Crystals that contain tungsten compared by densities of states near the Fermi level

For 6 crystals that contain tungsten, the densities of states near the Fermi level listed here come from calculations with r2SCAN, carried out in Quantum ESPRESSO. All values refer to crystal structures that were relaxed beforehand with LDA. The mean atomic mass listed in the table is not a result of the calculations. It follows directly from the chemical formula.

```
crystal  structure  DOS within 0.2 eV of the Fermi level (states/eV per atom)  mean atomic mass (u)
HfVW2N2       P4mm                                                      0.400                   104
TiZn6W      P4/mmm                                                      0.328                    78
WC         WC type                                                      0.147                    98
CrWB2         Amm2                                                      0.500                    64
CsKWF6       F-43m                                                      1.643                    52
HfTiWN3       P3m1                                                      0.428                    75
```

The density of states near the Fermi level and the mean atomic mass tend to pull in opposite directions: where the density of states near the Fermi level is higher, the mean atomic mass is usually lower. HfVW2N2 and TiZn6W go against the tendency: HfVW2N2 has the higher density of states near the Fermi level of the two (0.400 states/eV per atom against 0.328 states/eV per atom), while its mean atomic mass is higher (104 u against 78 u).